## Calculated band gap and refractive index of crystals that contain silicon

Listed are 11 crystals that contain silicon with their band gap and refractive index, all computed at the r2SCAN level in the unnamed plane-wave code.

| crystal | band gap (eV) | long-wavelength refractive index |
|---|---|---|
| Si3GeSn2N8 (Pm) | 2.5 | 2.168 |
| Si5SnN8 (Pm) | 3.5 | 2.071 |
| K2SiF6 (Fm-3m) | 8.6 | 1.365 |
| Cd2SiGeO6 (R3) | 2.7 | 1.998 |
| MgSiP2 (I-42d) | 1.6 | 2.777 |
| SiN (Pnnm) | 2.0 | 2.199 |
| Ge2SiN4 (P2_1/m) | 3.5 | 2.119 |
| SiGe2SnO8 (C2) | 3.7 | 1.661 |
| AlAgSiTeSe3 (P1) | 2.2 | 2.596 |
| SnSiO4 (P2) | 2.9 | 1.726 |
| SiGeO4 (P2) | 5.1 | 1.624 |

- The band gap mostly falls as the refractive index rises, being smaller in crystals whose refractive index is higher.
- Against this, Ge2SiN4 has a higher refractive index than Cd2SiGeO6 (2.119 against 1.998) but a larger band gap (3.5 eV against 2.7 eV).
- The refractive index is highest for MgSiP2 and lowest for K2SiF6, at 2.777 and 1.365.
- Crystals that contain oxygen (4 in the table) average 1.752 in refractive index, the remaining ones 2.185.